Calculations with SCAN in GPAW 26.7.0 gave band gaps for 14 crystals of space group P4/mmm. The table collects the results. The crystal structures had been relaxed beforehand with PBEsol. The column of mean atomic mass needs no calculation. The formula fixes it.

```
crystal     mean atomic mass (u)  band gap (eV)
MgZrAl2O6                  26.55          2.384
CaZrAl2O6                  28.13          2.208
Sc4AlGaN6                  30.05          0.760
SrZrAl2O6                  32.88          2.177
BaZrAl2O6                  37.85          2.116
BaSrTi2O6                  41.67          2.265
Sr2TiSnO6                  43.78          2.406
Sr2HfTiO6                  49.76          2.304
ZrTiPb2O6                  64.95          2.066
Cs2AgSbCl6                 70.81          0.000
ZrTaC2                     74.05          0.000
Cd2SeS                     83.96          0.000
Ga2FeAu                    98.07          0.000
CuAu                      130.26          0.000
```

The mean atomic mass and the band gap tend to move in opposite directions in this table. One exception is Sr2HfTiO6. Its mean atomic mass of 49.76 u exceeds the 30.05 u of Sc4AlGaN6. Its band gap, 2.304 eV, is nevertheless larger than the 0.760 eV of Sc4AlGaN6. The mean band gap is 2.241 eV for crystals that contain oxygen. There are 8 of them. The remaining crystals average 0.127 eV. In the series MgZrAl2O6 2.384 eV, CaZrAl2O6 2.208 eV, SrZrAl2O6 2.177 eV, BaZrAl2O6 2.116 eV, one element moves down a group. The band gap drops with every step.